# Films that contain molybdenum, calculated work function and surface energy

We calculated work function and surface energy for 14 films that contain molybdenum with PBEsol, using VASP. The table gives the results.

```
crystal,crystal structure,film,work function (eV),surface energy (J/m²)
TaMoC2(11-20),P-6m2,5.9 Å,4.2,3.3
W2Mo3(010),Fmmm,8.9 Å,4.8,3.3
TaW2Mo(010),Cmm2,4.5 Å,4.7,3.2
Ta2W3Mo(010),Cmm2,4.5 Å,4.7,3.1
ZrTiMo2C4(010),C2/m,6.2 Å,3.9,3.1
RuMo(11-20),WC type,12.3 Å,4.3,3.0
Ta3Mo2(010),Fmmm,6.9 Å,4.8,2.8
AlMo3(010),Immm,6.6 Å,4.9,2.7
TiMoC(100),I-4m2,8.5 Å,4.1,2.4
Hf2Mo2CN(100),Cmmm,10.4 Å,3.7,2.3
MoAs(110),I4_1md,8.2 Å,4.5,1.8
Al12Mo(001),Im-3,3.8 Å,4.2,1.4
In2WMoAs2(010),C2/m,8.3 Å,4.2,1.1
MoN(10-10),NiAs type,5.0 Å,5.1,1.1
```

Across these crystals, the surface energy gives no clear indication of the work function. The mean surface energy is 3.1 J/m² for the 4 crystals that contain tantalum and 2.2 J/m² for the remainder.